**Crystals that contain tin: calculated elastic constant C33, elastic constant C44 and elastic constant C13**

The elastic constant C33, elastic constant C44 and elastic constant C13 shown here for 15 crystals that contain tin were not measured but calculated, with PBEsol as implemented in VASP. Values of the mean atomic mass were taken from the chemical formula and did not come from the calculations.

```
crystal     structure  C33 (GPa)  mean atomic mass (u)  C44 (GPa)  C13 (GPa)
HfSiGeSnO8      I-4m2      438.6                 43.83       82.8      143.5
Sr2HfSnO6      P4/mmm      342.9                 56.84       83.1       81.8
TiSnC2          P-4m2      199.4                 47.65       58.2      117.3
Si5Sn            P3m1      167.6                 43.19       43.9       39.4
Cu2AgSn         P-6m2      151.2                 88.42       25.3       75.0
SrSnB2O6          R-3      119.8                 32.39       41.6       78.7
SrSnP          P4/nmm      116.1                 79.10       18.9       11.4
CdSnP2          I-42d       89.7                 73.27       41.0       52.5
SiSn5           P-3m1       83.9                103.61       21.8       25.2
CdSnSe2          R-3m       82.5                 97.27       29.1       49.8
CaSn2Sb2        P-3m1       68.5                104.20       12.4       14.9
Li2MgSn      P6_3/mmc       63.0                 39.22       15.2        0.3
SrAlSnH          P3m1       50.6                 58.58       33.4       20.1
NaSnSb         P4/nmm       33.3                 87.82        3.2       19.7
GeSnS4            I-4       32.9                 53.26       18.8       19.2
```

Crystals with a higher elastic constant C44 generally also had a higher elastic constant C13. This did not hold for Si5Sn and Cu2AgSn. The elastic constant C44 of Si5Sn, 43.9 GPa, exceeded that of Cu2AgSn, 25.3 GPa, but the elastic constant C13 of Si5Sn was lower, at 39.4 GPa against 75.0 GPa. Averaged over the 3 crystals that contain oxygen, the elastic constant C44 was 69.2 GPa, compared with 26.8 GPa for the remaining crystals. The elastic constant C44 was highest for Sr2HfSnO6, at 83.1 GPa, and lowest for NaSnSb, at 3.2 GPa.